Computed bulk modulus, maximum zone-centre phonon frequency without LO shift, longitudinal speed of sound and shear modulus of selected crystals of space group Amm2

Calculations with PET-OMat-S in UPET 0.3.1 provide the bulk modulus, maximum zone-centre phonon frequency without LO shift, longitudinal speed of sound and shear modulus of the 13 crystals of space group Amm2 compiled below.

| crystal | bulk modulus (GPa) | max. phonon at Γ, no LO shift (cm⁻¹) | longitudinal speed of sound (km/s) | shear modulus (GPa) |
|---|---|---|---|---|
| SrZrSi2 | 53.1 | 371 | 4.99 | 39.13 |
| Fe6CoPt | 168.0 | 287 | 5.22 | 76.06 |
| ZrWSi2Ge2 | 136.2 | 303 | 5.62 | 94.28 |
| Co5IrWMo | 254.6 | 277 | 5.74 | 133.10 |
| Ca2CuGe | 41.0 | 224 | 4.33 | 19.79 |
| NbWSi2Ge2 | 164.4 | 315 | 6.14 | 124.91 |
| KHf2BiO6 | 136.2 | 750 | 5.33 | 70.36 |
| AlIn3BiAs3 | 44.6 | 278 | 3.65 | 21.56 |
| Ca2CdPd | 35.7 | 194 | 3.51 | 15.75 |
| Mg6AgSb | 36.4 | 259 | 3.77 | 10.11 |
| Zr2TiMoN2 | 197.9 | 589 | 6.85 | 94.89 |
| Al3NiPtMo | 167.2 | 377 | 5.58 | 73.16 |
| CoCu | 166.9 | 267 | 5.31 | 64.18 |

A higher longitudinal speed of sound generally goes with a higher shear modulus in this set. Comparing KHf2BiO6 with Fe6CoPt gives a counterexample. The longitudinal speed of sound of KHf2BiO6 (5.33 km/s) exceeds that of Fe6CoPt (5.22 km/s), while the shear modulus of KHf2BiO6 (70.36 GPa) is lower than that of Fe6CoPt (76.06 GPa). The longitudinal speed of sound ranges from 3.51 km/s for Ca2CdPd to 6.85 km/s for Zr2TiMoN2.